## The degree of spin polarisation near the Fermi level and maximum atomic spin moment of crystals of two elements

We calculate the degree of spin polarisation near the Fermi level and maximum atomic spin moment of 10 crystals of two elements with PW91, using VASP 6.6.1, and collect the values in the table below. The crystal structures come from an earlier relaxation with PBE.

```
crystal  structure  degree of spin polarisation (%)  max. spin moment of an atom (μB)
FeCl2       rutile                            100.0                               3.5
FeB           Pnma                             75.1                               1.2
FeCo          C2/m                             67.2                               2.6
FeAu7        Im-3m                             55.0                               2.9
Fe4Co3        R-3m                             51.7                               2.5
CrAu4         I4/m                             29.7                               3.6
Fe7Ni        Im-3m                             21.4                               2.5
NiRh7        Im-3m                             13.6                               0.3
CoIr          R-3m                              7.7                               1.4
Au7Mo        Im-3m                              3.4                               2.7
```

The degree of spin polarisation near the Fermi level ranges from 3.4 % for Au7Mo to 100.0 % for FeCl2. In this table, the degree of spin polarisation near the Fermi level does not follow the maximum atomic spin moment in any clear way. The mean degree of spin polarisation near the Fermi level is 61.7 % among the 6 crystals that contain iron and 13.6 % among the others.